**Silver-doped crystals: calculated substitution energy, distance to the site's neighbours and change in volume per atom**

Using VASP with PBEsol, I calculated the substitution energy, distance to the site's neighbours and change in volume per atom of 16 silver-doped crystals, as listed below.

| crystal | crystal structure | defect | substitution energy (eV) | mean distance to neighbours (Å) | change in volume (%) |
|---|---|---|---|---|---|
| Si3GeO8 | Immm | Ag-doped, cell of 36 atoms | 10.32 | 1.9941 | 3.702 |
| TiSiO4 | Cmmm | Ag-doped, cell of 24 atoms | 9.22 | 2.0426 | 4.861 |
| MgO | rock salt | Ag-doped, cell of 32 atoms | 6.71 | 2.2341 | 2.522 |
| MgZnO2 | P3m1 | Ag-doped, +3% biaxial strain in the (0001) plane, cell of 36 atoms | 3.73 | 2.1981 | −0.197 |
| Na2Ta4O11 | R-3c | Ag-doped, cell of 34 atoms | 3.53 | 2.6253 | 0.073 |
| HfTiC | Cmmm | Ag-doped, cell of 24 atoms | 2.74 | 2.2259 | 0.253 |
| MgZn2CdO4 | Amm2 | Ag-doped, cell of 32 atoms | 2.52 | 2.2031 | −0.839 |
| ZnS | R3m | Ag-doped, cell of 32 atoms | 2.28 | 2.4365 | 0.795 |
| PtS | P4_2/mmc | Ag-doped, cell of 32 atoms | 1.18 | 2.4183 | 1.187 |
| Li2ZnPd4Sn | R-3m | Ag-doped, cell of 32 atoms | 1.13 | 2.7141 | 1.212 |
| Y2MgC2 | P-6m2 | Ag-doped, cell of 35 atoms | 1.12 | 2.1641 | −0.305 |
| PdIr2 | I4/mmm | Ag-doped, −0.8% biaxial strain in the (001) plane, cell of 27 atoms | 1.09 | 2.7266 | 0.442 |
| LaIn5Ir | P4/mmm | Ag-doped, cell of 28 atoms | 0.93 | 2.8380 | 1.349 |
| CuP2 | P2_1/c | Ag-doped, cell of 24 atoms | 0.54 | 2.4928 | 2.121 |
| Cu2HgSnS4 | I-42m | Ag-doped, cell of 32 atoms | 0.17 | 2.4790 | −0.882 |
| SnPb | R-3m | Ag-doped, cell of 32 atoms | −0.01 | 3.2782 | −1.195 |

The smallest distance to the site's neighbours belonged to Ag-doped Si3GeO8 (1.9941 Å) and the largest distance to the site's neighbours to Ag-doped SnPb (3.2782 Å). The substitution energy and the distance to the site's neighbours tended to move in opposite directions: where the substitution energy was higher, the distance to the site's neighbours was mostly smaller. Ag-doped Na2Ta4O11 and Ag-doped Y2MgC2 did not fit this. The substitution energy of Ag-doped Na2Ta4O11 was higher (3.53 eV against 1.12 eV), but its distance to the site's neighbours was larger, 2.6253 Å against 2.1641 Å. Another exception was Ag-doped Li2ZnPd4Sn. Its substitution energy of 1.13 eV was higher than the 0.17 eV of Ag-doped Cu2HgSnS4, but its distance to the site's neighbours, 2.7141 Å, was larger than the 2.4790 Å of Ag-doped Cu2HgSnS4. With almost equal substitution energy, 1.13 eV for Ag-doped Li2ZnPd4Sn and 1.12 eV for Ag-doped Y2MgC2, the two still differed clearly in distance to the site's neighbours, 2.7141 Å against 2.1641 Å. I split the table into the 3 crystals that contain tin and the remainder. The mean distance to the site's neighbours was 2.8238 Å for the first group and 2.3538 Å for the second.

The energies refer to neutral defects, with the pure elements as the source and sink of atoms.